Table of density and elastic constant C13 for crystals of space group I4/mmm

Listed here are the density and elastic constant C13 of 9 crystals of space group I4/mmm, each value calculated with PET-OMAD-S in UPET 0.3.1.

| crystal | density (g/cm³) | C13 (GPa) |
|---|---|---|
| CaLaBi | 6.6 | 26.0 |
| Zr4Sb4C | 5.3 | 58.6 |
| NbGe2 | 8.3 | 75.4 |
| Hf3BC2 | 12.4 | 90.8 |
| WSi2 | 9.9 | 99.1 |
| Hf2Hg | 14.7 | 112.7 |
| Ta4VC5 | 13.1 | 136.0 |
| TaNi3 | 12.5 | 162.8 |
| TaW2 | 18.6 | 189.0 |

The density of TaW2, 18.6 g/cm³, is the highest in the table, and that of Zr4Sb4C, 5.3 g/cm³, is the lowest. In most pairs of crystals, the one with the higher elastic constant C13 also has the higher density. One deviation concerns TaNi3 and Hf2Hg: with 162.8 GPa against 112.7 GPa, TaNi3 has the higher elastic constant C13, yet its density, 12.5 g/cm³, is lower than the 14.7 g/cm³ of Hf2Hg. The 3 crystals that contain tantalum have a mean density of 14.7 g/cm³, the others one of 9.5 g/cm³.